Crystals that contain cadmium: minimum direct gap and volume per atom

For 12 crystals that contain cadmium, the table gives the minimum direct gap and volume per atom as calculated with r2SCAN. The calculations were run in the unnamed plane-wave code.

```
crystal        structure  minimum direct gap (eV)  volume per atom (Å³)
HgCdSe2           Pmn2_1                     0.16                29.197
InCdAgSe3             Cm                     0.20                28.381
Zn3CdTe2Se2         P3m1                     0.43                27.136
Cd4Te2SeS           P3m1                     0.58                31.021
BaCd2As2           P-3m1                     0.72                27.702
Mg2Cd2TeS3           R3m                     0.78                26.239
Zn5CdO6               Cm                     0.90                12.474
Cd6Se5S             P3m1                     1.12                28.265
ZnCd2Se3              Cc                     1.23                26.626
CdS          zinc blende                     1.54                25.385
Zn3CdSe4              Cm                     1.55                24.203
Cd2Sb2O7            C2/m                     2.16                15.601
```

The volume per atom ranges from 12.474 Å³ for Zn5CdO6 to 31.021 Å³ for Cd4Te2SeS. As a rule, a larger minimum direct gap goes with a smaller volume per atom in this table, with some exceptions.

Compare CdS and Zn5CdO6: the minimum direct gap is larger for CdS (1.54 eV, against 0.90 eV), but the volume per atom is larger (25.385 Å³, against 12.474 Å³). The 7 crystals that contain selenium have a mean volume per atom of 27.833 Å³, the others one of 21.480 Å³.